The mean nearest-neighbour distance, band gap and density shown for the following 18 crystals that contain phosphorus were obtained by calculation, with LDA as the method and CP2K 2026.2 as the code.

| crystal | mean nearest-neighbour distance (Å) | band gap (eV) | density (g/cm³) |
|---|---|---|---|
| Ga2In4AsP5 (Cm) | 2.41 | 0.6 | 4.88 |
| AlB2PN2 (P3m1) | 1.64 | 0.0 | 3.21 |
| AlB3P4 (Amm2) | 2.01 | 0.3 | 2.83 |
| AlGa2B3P3N3 (P-62m) | 1.82 | 0.2 | 3.20 |
| Al3BP4 (Cc) | 2.15 | 1.0 | 2.55 |
| In4SbAsP2 (Pm) | 2.58 | 0.0 | 5.38 |
| CoCuP4 (P-1) | 2.19 | 0.0 | 4.89 |
| Ga3InP4 (P3m1) | 2.36 | 0.7 | 4.44 |
| Al2AsP (P4/mmm) | 2.56 | 0.0 | 3.97 |
| Sn3P2 (Pn-3m) | 2.79 | 0.0 | 5.16 |
| Al2InSbP2 (P3m1) | 2.45 | 0.0 | 4.07 |
| Al2In2BiP3 (Pm) | 2.47 | 0.0 | 4.90 |
| Ga2PN (P3m1) | 2.05 | 0.0 | 5.02 |
| CdGeP2 (R3m) | 2.34 | 0.0 | 4.61 |
| AlBP2 (Amm2) | 1.98 | 0.7 | 2.24 |
| AsP2H5O10 (P-1) | 1.27 | 4.1 | 3.03 |
| Ga2InSb2P (I-4m2) | 2.55 | 0.0 | 5.48 |
| AlGa3AsP3 (Cm) | 2.35 | 1.4 | 4.12 |

Among these crystals, Ga2InSb2P has the highest density (5.48 g/cm³) and AlBP2 the lowest (2.24 g/cm³). On the whole, the mean nearest-neighbour distance and the density rise together: a larger mean nearest-neighbour distance mostly goes with a higher density. Compare Al2AsP with Ga2PN: the mean nearest-neighbour distance is 2.56 Å for Al2AsP and 2.05 Å for Ga2PN, so Al2AsP has the larger mean nearest-neighbour distance. Its density, however, is lower, 3.97 g/cm³ against 5.02 g/cm³. The 5 crystals that contain boron have a mean density of 2.81 g/cm³, while the others have a mean of 4.61 g/cm³. The mean nearest-neighbour distance of In4SbAsP2, 2.58 Å, is close to the 2.56 Å of Al2AsP. Their values of the density are well apart, 5.38 g/cm³ and 3.97 g/cm³.